## Band gap, density, formation energy and lattice parameter a for a set of crystals of space group P-4m2

The following table gives band gap, density, formation energy and lattice parameter a for each of 6 crystals of space group P-4m2, as calculated at the PBE+rVV10L level in VASP.

| crystal | band gap (eV) | density (g/cm³) | formation energy (eV/atom) | a (Å) |
|---|---|---|---|---|
| HfSnO4 | 1.78 | 8.74 | -2.62 | 3.5816 |
| HfNbO4 | 0.00 | 8.46 | -2.94 | 3.5840 |
| ZrHfO4 | 4.24 | 8.21 | -3.55 | 3.5973 |
| Li2MnCoP2 | 0.00 | 3.94 | -0.67 | 3.6915 |
| KMgScN2 | 1.43 | 2.35 | -0.84 | 3.9244 |
| ZnGeAs2 | 0.00 | 5.15 | -0.11 | 4.0271 |

Of all entries, KMgScN2 shows the lowest density, 2.35 g/cm³, and HfSnO4 the highest, 8.74 g/cm³. There is a general tendency for the lattice parameter a to be smaller in crystals whose density is higher.

Against this trend, ZnGeAs2 has a higher density than Li2MnCoP2 (5.15 g/cm³ versus 3.94 g/cm³), and still the lattice parameter a of ZnGeAs2 is larger: 4.0271 Å against 3.6915 Å. Among the entries, 3 contain oxygen. Their mean density is 8.47 g/cm³, compared with 3.81 g/cm³ for the rest.